**Surface energy, ionisation energy and mean nearest-neighbour distance of films that contain titanium**

The table below gives surface energy, ionisation energy and mean nearest-neighbour distance for 8 films that contain titanium, calculated with PBEsol using VASP 6.6.1.

<table>
<tr><th>crystal</th><th>crystal structure</th><th>film</th><th>surface energy (J/m²)</th><th>ionisation energy (eV)</th><th>mean nearest-neighbour distance (Å)</th></tr>
<tr><td>TiGe2O6(001)</td><td>C2</td><td>5.8 Å</td><td>1.44</td><td>7.278</td><td>1.721</td></tr>
<tr><td>TiO2(001)</td><td>C2/m</td><td>6.3 Å</td><td>0.55</td><td>6.931</td><td>1.855</td></tr>
<tr><td>Li2TiO3(010)</td><td>C2/c</td><td>8.6 Å</td><td>2.09</td><td>6.463</td><td>1.896</td></tr>
<tr><td>HfTiO4(100)</td><td>Pmma</td><td>3.9 Å</td><td>0.78</td><td>7.124</td><td>1.898</td></tr>
<tr><td>MgTiO3(001)</td><td>C2/m</td><td>19.1 Å</td><td>0.63</td><td>6.481</td><td>1.899</td></tr>
<tr><td>CaTiO3(001)</td><td>Pnma</td><td>8.0 Å</td><td>1.11</td><td>6.143</td><td>1.960</td></tr>
<tr><td>Ti2C(001)</td><td>Fd-3m</td><td>4.3 Å</td><td>2.09</td><td>3.852</td><td>2.077</td></tr>
<tr><td>ZrTiS4(010)</td><td>P2_1/m</td><td>7.3 Å</td><td>0.74</td><td>5.994</td><td>2.316</td></tr>
</table>

Across the table, a larger mean nearest-neighbour distance tends to go with a lower ionisation energy. HfTiO4(100) and TiO2(001) are an example where the tendency fails: the mean nearest-neighbour distance of HfTiO4(100) is larger (1.898 Å against 1.855 Å), and still its ionisation energy, 7.124 eV, is higher than the 6.931 eV found for TiO2(001). The ionisation energy ranges from 3.852 eV for Ti2C(001) to 7.278 eV for TiGe2O6(001).